# Calculated maximum atomic spin moment and maximum gap near the Fermi level of point defects in crystals that contain manganese

This entry covers 11 point defects in crystals that contain manganese. Their maximum atomic spin moment and maximum gap near the Fermi level were calculated with PBE, using VASP 6.6.1.

| crystal | crystal structure | defect | max. spin moment of an atom (μB) | max. gap near the Fermi level (eV) |
|---|---|---|---|---|
| Na4Li2MnCl8 | I4/mmm | close pair of Br dopants, cell of 30 atoms | 4.457 | 2.43 |
| MgMnZn2Cl8 | – | Al-doped, sheet, cell of 36 atoms | 4.282 | 1.88 |
| LiMnF3 | P6_322 | Cu interstitial, cell of 31 atoms | 4.592 | 1.14 |
| RbMnF3 | cubic perovskite | H interstitial, cell of 31 atoms | 4.509 | 1.12 |
| MnGa2S4 | I-4 | 10% Zn | 4.179 | 0.94 |
| CsMnI3 | P6_3/mmc | Mn vacancy, cell of 29 atoms | 4.311 | 0.90 |
| Li2MgMn3O8 | R-3m | Mg-on-Mn antisite, cell of 56 atoms | 2.757 | 0.88 |
| MnZnO2 | P1 | O vacancy (site 3 of 4), cell of 31 atoms | 4.238 | 0.77 |
| Mn3Zn2O8 | P6_3mc | Al-doped, cell of 26 atoms | 2.639 | 0.63 |
| MnZn4Te5 | Cm | Mn-on-Te antisite (site 3 of 5), cell of 30 atoms | 4.171 | 0.30 |
| MnP4 | P-1 | 16.7% Fe | 0.668 | 0.26 |

Crystals with a larger maximum gap near the Fermi level mostly have a larger maximum atomic spin moment as well. The tendency has exceptions. Compare Na4Li2MnCl8 (close pair of Br dopants) with the Cu interstitial in LiMnF3. The maximum gap near the Fermi level of Na4Li2MnCl8 (close pair of Br dopants) is larger, at 2.43 eV versus 1.14 eV. Its maximum atomic spin moment, at 4.457 μB versus 4.592 μB, is smaller all the same. The maximum atomic spin moment ranges from 0.668 μB for MnP4 with 16.7% Fe to 4.592 μB for the Cu interstitial in LiMnF3.